### Net spin moment per atom and band gap across a set of crystals of space group P6_3/mmc

Using VASP with HSE06, the net spin moment per atom and band gap were calculated for 8 crystals of space group P6_3/mmc. The table below shows what came out. Before these calculations, the crystal structures had been relaxed with PBE. Unlike the other columns, the mean atomic mass needs no calculation of this kind. We can work it out from the formula alone.

```
crystal,net moment per atom (μB),band gap (eV),mean atomic mass (u)
CsMnI3,0.000,3.99,113.7
KMnI3,0.000,3.74,94.9
BaVSe3,0.201,0.00,85.0
NdO,1.935,0.00,80.1
MnPbO3,0.600,2.69,62.0
VHI,1.000,0.00,59.6
BaMnO3,0.600,2.88,48.1
SrMnO3,0.600,2.70,38.1
```

It helps to compare groups. Among the 5 crystals that contain manganese, the net spin moment per atom averages 0.360 μB, whereas the remaining crystals average 1.045 μB. In this table, a larger band gap mostly comes with a smaller net spin moment per atom. We should read this as a tendency, since not every pair of crystals follows it. One exception is given by MnPbO3 and BaVSe3, with values of band gap of 2.69 eV and 0.00 eV and values of net spin moment per atom of 0.600 μB and 0.201 μB. Here the crystal with the larger band gap, MnPbO3, has the larger net spin moment per atom.